## Mean nearest-neighbour distance, density and band gap for a set of crystals of space group F-43m

For 12 crystals of space group F-43m, the following table gives the mean nearest-neighbour distance, density and band gap as calculated with LDA in the unnamed plane-wave code.

```
crystal,mean nearest-neighbour distance (Å),density (g/cm³),band gap (eV)
HfGeO4,1.756,3.534,4.54
HfTiO4,1.814,3.054,4.11
MgZnIn4O8,2.045,6.506,1.70
LaTiAlPbO6,2.049,7.758,2.52
LaNbAlPbO6,2.061,8.023,0.00
LaAlSnPbO6,2.062,8.322,3.33
LaZrAlPbO6,2.068,7.761,3.05
BaNaTiBiO6,2.126,6.648,0.99
Ga2AsP,2.362,4.908,1.02
TiNi5,2.388,8.627,0.00
HfNi5,2.425,11.330,0.00
ZrNi5,2.432,9.134,0.00
```

- The mean nearest-neighbour distance and the band gap largely run against each other: a larger mean nearest-neighbour distance usually comes with a smaller band gap.
- The tendency does not hold for Ga2AsP and LaNbAlPbO6. With 2.362 Å against 2.061 Å, Ga2AsP has the larger mean nearest-neighbour distance, yet its band gap is larger: 1.02 eV against 0.00 eV.
- Likewise, LaAlSnPbO6 has a larger mean nearest-neighbour distance than MgZnIn4O8 (2.062 Å versus 2.045 Å) and still has a band gap that is larger, with 3.33 eV against 1.70 eV.

Volumes from LDA tend to fall a little short of measured ones, which makes the densities slightly too high.